Below are the density of states near the Fermi level and formation energy of 7 crystals of space group Pm that contain oxygen. They were calculated, not measured. The method was PBEsol, and the program was GPAW.

\begin{tabular}{lrr}
\hline
crystal & DOS within 0.2 eV of the Fermi level (states/eV per atom) & formation energy (eV/atom) \\
\hline
CdCo3O4 & 0.75 & -0.6442 \\
NaAuH2O2 & 0.11 & -0.6839 \\
NaAgH2O2 & 0.05 & -0.8576 \\
MgCu3O4 & 0.85 & -0.9307 \\
Ta2NbPO2 & 0.39 & -1.2748 \\
Mg2CdCuO4 & 0.37 & -1.6097 \\
TiWO5 & 0.09 & -2.4703 \\
\hline
\end{tabular}

The densities of states near the Fermi level and the formation energies of these crystals appear unrelated. The highest formation energy in the table belongs to CdCo3O4, with -0.6442 eV/atom. The lowest belongs to TiWO5, with -2.4703 eV/atom.